# Mean nearest-neighbour distance and formation energy for crystals of three elements

Calculated values of mean nearest-neighbour distance and formation energy for 19 crystals of three elements follow. Method: r2SCAN. Program: VASP.

| crystal | mean nearest-neighbour distance (Å) | formation energy (eV/atom) |
|---|---|---|
| Mg2CdO3 (R3) | 2.000 | −2.313 |
| MgZnO2 (R3m) | 1.967 | −2.280 |
| Zr2Hf3N5 (Immm) | 2.256 | −1.988 |
| W3GeO8 (Pmmm) | 1.935 | −1.895 |
| Ti2NbN3 (Immm) | 2.122 | −1.713 |
| TaNb3N5 (Cm) | 2.109 | −1.294 |
| Zr2AsN (P4/mmm) | 2.544 | −1.051 |
| NbVSe4 (P2_1/c) | 2.535 | −0.809 |
| GaHO2 (R-3m) | 1.982 | −0.777 |
| SrCd2Sb2 (P-3m1) | 2.994 | −0.648 |
| NiPtSi2 (Pmn2_1) | 2.349 | −0.572 |
| HfTi7Si8 (Fmmm) | 2.623 | −0.512 |
| NaZnSb (P4/nmm) | 2.919 | −0.408 |
| ZrV2Si6 (C222) | 2.512 | −0.401 |
| RbCu4Te3 (P4/mmm) | 2.740 | −0.325 |
| NaZn2Ge2 (I4/mmm) | 2.640 | −0.133 |
| MgSnBi2 (R3m) | 2.869 | −0.032 |
| AgAuI2 (I4/mcm) | 2.978 | 0.063 |
| TlSiP (R3m) | 2.441 | 0.159 |

- A higher formation energy mostly goes with a larger mean nearest-neighbour distance in this table.
- One case against the trend: for TlSiP the formation energy is 0.159 eV/atom and the mean nearest-neighbour distance is 2.441 Å, for SrCd2Sb2 the formation energy is −0.648 eV/atom and the mean nearest-neighbour distance is 2.994 Å. The higher formation energy here comes with the smaller mean nearest-neighbour distance.
- The highest formation energy belongs to TlSiP, at 0.159 eV/atom. The lowest formation energy belongs to Mg2CdO3, at −2.313 eV/atom.